I used GPAW with PBEsol to calculate the ionisation energy and band gap of 8 sheets that contain selenium. The table collects the results. The crystal structures come from an earlier relaxation with r2SCAN+D3(BJ).

```
crystal             form  ionisation energy (eV)  band gap (eV)
Hf3SeS5         3 layers                     6.2           0.98
HfSeS           5 layers                     5.8           0.51
MoSe2           2 layers                     5.2           1.19
ZrPtSn2Se8      2 layers                     5.8           0.37
WMoSe3S         2 layers                     4.9           1.14
Pt2SnSe4S2  single layer                     6.0           1.70
MoTeSe          4 layers                     5.0           0.46
BiSbTeSe2   single layer                     5.4           0.83
```

The band gap and the ionisation energy do not appear to be related in any clear way here. No crystal here has a band gap above that of Pt2SnSe4S2 (1.70 eV) or below that of ZrPtSn2Se8 (0.37 eV).